# Mean nearest-neighbour distance and surface energy of films that contain hafnium

For 10 films that contain hafnium, we worked out the mean nearest-neighbour distance and surface energy. The method was PET-OMat-S, and the program was UPET 0.3.1. The table shows the values.

```
crystal	crystal structure	film	mean nearest-neighbour distance (Å)	surface energy (J/m²)
HfTa2C3(001)	Immm	14.4 Å	2.2170	3.33
HfTi3CN3(11-20)	R3m	4.6 Å	2.0488	2.93
Zr2HfCN2(10-10)	P-3m1	8.4 Å	2.1559	2.53
HfTiVN3(11-20)	P3m1	9.2 Å	2.0331	2.26
ZrHf(11-20)	WC type	6.3 Å	3.0421	1.76
Hf2Al3(100)	Fdd2	4.7 Å	2.8164	1.68
HfCo(110)	CsCl type	11.0 Å	2.6481	1.52
HfTiGe2(010)	Amm2	5.7 Å	2.6812	1.51
Zr3Hf2N5(010)	Immm	6.8 Å	2.2310	1.14
HfTiO4(100)	I-4m2	7.7 Å	1.9118	0.68
```

Looking at the surface energy and the mean nearest-neighbour distance together, we find no clear relation between them. The mean nearest-neighbour distance is largest for ZrHf(11-20), at 3.0421 Å. It is smallest for HfTiO4(100), at 1.9118 Å.